**Calculated density, density of states near the Fermi level and mean nearest-neighbour distance of crystals that contain sulfur**

The table below holds 9 crystals that contain sulfur. Its columns give the density, density of states near the Fermi level and mean nearest-neighbour distance. The values come from calculations with rev-vdW-DF2 in VASP. The mean atomic mass follows from the formula, not from the calculations.

```
crystal,structure,mean atomic mass (u),density (g/cm³),DOS within 0.2 eV of the Fermi level (states/eV per atom),mean nearest-neighbour distance (Å)
PbSnS3,R3m,84,5.72,0.2,2.656
MgPbS2,P-6m2,74,4.13,0.2,2.547
ZrSnSe2S2,Cm,72,4.87,0.2,2.614
VPt2Se3S3,P3m1,86,7.31,0.3,2.456
FeAsSO2,Pmm2,39,4.53,0.4,1.983
VS6N2,R3,30,3.07,0.4,1.774
CoBiSO2,Pmm2,66,7.40,0.4,2.053
NbFeS4,P2/m,46,4.39,0.5,2.329
MnS,rock salt,43,4.57,0.6,2.510
```

PbSnS3 has the largest mean nearest-neighbour distance here, 2.656 Å. VS6N2 has the smallest, 1.774 Å. A larger mean nearest-neighbour distance usually means a higher mean atomic mass in this table. The link is a tendency, not an exact one. ZrSnSe2S2 and VPt2Se3S3 do not fit the tendency. ZrSnSe2S2 has a larger mean nearest-neighbour distance (2.614 Å, against 2.456 Å for VPt2Se3S3). Its mean atomic mass is lower all the same (72 u, against 86 u). Likewise, compare MnS with CoBiSO2. The mean nearest-neighbour distance of MnS is 2.510 Å, and that of CoBiSO2 is 2.053 Å. The larger mean nearest-neighbour distance belongs to MnS. The mean atomic mass of MnS is nevertheless lower, with 43 u against 66 u.